**Mean nearest-neighbour distance and formation energy of crystals that contain manganese**

Below are calculated mean nearest-neighbour distance and formation energy for 18 crystals that contain manganese. Method: PET-OMat-S, program: UPET.

```
crystal,structure,mean nearest-neighbour distance (Å),formation energy (eV/atom)
RbMnTe2,I-4m2,2.9269,-0.4938
MnPd2Sb,Heusler,2.8003,-0.3318
MnNiGeSn,F-43m,2.7794,0.2494
TiMnZnPb,Pmm2,2.7225,0.1594
MnCoNi2Pd2Pt2,Pmmm,2.6416,-0.1339
MnNi2Sb,Heusler,2.6203,-0.1283
Mn3Co2Ni4Pt3,P2/m,2.5925,-0.1205
Mn2Fe2Ni7Pt5,I-42m,2.5849,-0.2241
MnFeNi4Pd2,P-4m2,2.5816,-0.0994
Mn6GaGe,P4/mmm,2.5758,-0.1011
Mn2HgSi,P4/mmm,2.5472,0.0305
MnFeNi9Pd,P4mm,2.4975,-0.0613
Mn2CdHgS4,P3m1,2.4761,-0.4556
Mn2Fe4CoPt,P4/mmm,2.4602,0.0354
MnNiPI,P3m1,2.4502,-0.1148
MnCo3,Cu3Au type,2.4447,0.0429
MnSi,P2_13,2.2897,-0.4870
MnFe2CoB4,Pm,1.9705,-0.3915
```

Within this table, knowing the mean nearest-neighbour distance doesn't help much in guessing the formation energy.